## Band gaps of crystals that contain gallium

I calculated the band gaps of 8 crystals that contain gallium with r2SCAN50 in VASP 6.6.1, and the results are in the table below. The structures used here come from an earlier relaxation with r2SCAN, not with the method used for these values. I added the mean atomic mass for comparison. It comes from the formula, not from the calculations.

\begin{tabular}{lrrr}
\hline
crystal & structure & band gap (eV) & mean atomic mass (u) \\
\hline
ScGa5N6 & P-4m2 & 5.8 & 39.8 \\
GaP & zinc blende & 4.4 & 50.3 \\
GaP & wurtzite & 4.4 & 50.3 \\
Ga3In2N5 & R3m & 4.0 & 50.9 \\
Ga4AsP3 & P-43m & 3.9 & 55.8 \\
Ga3In2P5 & R3m & 4.0 & 59.4 \\
Ga4SbP3 & P-43m & 3.1 & 61.7 \\
Ga4BiP3 & P-43m & 2.6 & 72.6 \\
\hline
\end{tabular}

There is a general tendency for the mean atomic mass to fall as the band gap rises, though not in every case. Compare Ga3In2P5 and Ga4AsP3: the band gap is larger for Ga3In2P5 (4.0 eV, against 3.9 eV), but the mean atomic mass is higher (59.4 u, against 55.8 u). ScGa5N6 has the largest band gap in the table, 5.8 eV, and Ga4BiP3 the smallest, 2.6 eV.